## Electron affinity, band gap and ionisation energy for films that contain zinc

This table holds calculated electron affinity, band gap and ionisation energy for 12 films that contain zinc. The method was PBE0@PBE, and the program was GPAW. Before these calculations, the geometries were relaxed with PBE.

| crystal | crystal structure | film | electron affinity (eV) | band gap (eV) | ionisation energy (eV) |
|---|---|---|---|---|---|
| Mg3Zn2O5(001) | Immm | 22.7 Å | 3.921 | 3.6 | 7.6 |
| ZnS(10-10) | P6_3mc | 4.4 Å | 3.588 | 2.5 | 6.1 |
| ZnTe(110) | zinc blende | 13.1 Å | 3.035 | 3.1 | 6.1 |
| Zn3TeSeS(11-20) | P3m1 | 8.2 Å | 3.171 | 3.3 | 6.5 |
| SrZnPF(100) | P4/nmm | 4.0 Å | 2.575 | 2.8 | 5.4 |
| ZnBe3O4(010) | Amm2 | 6.8 Å | 3.276 | 2.8 | 6.1 |
| MgZnTe2(11-20) | P3m1 | 11.2 Å | 2.954 | 3.5 | 6.4 |
| CdZnS2(11-20) | R3m | 8.0 Å | 3.504 | 3.7 | 7.2 |
| Mg2ZnO3(010) | Immm | 4.3 Å | 2.187 | 4.7 | 6.8 |
| MgZnSe2(10-10) | P6_3mc | 10.8 Å | 3.441 | 3.4 | 6.9 |
| Zn3SO2(110) | Cmc2_1 | 15.5 Å | 4.252 | 3.7 | 7.9 |
| ZnCdSe2(11-20) | P3m1 | 4.2 Å | 3.099 | 4.0 | 7.1 |

A higher ionisation energy usually goes with a larger band gap in this table. Mg3Zn2O5(001) goes against this. Its ionisation energy is higher than that of Mg2ZnO3(010) (7.6 eV against 6.8 eV). Yet its band gap is smaller (3.6 eV against 4.7 eV).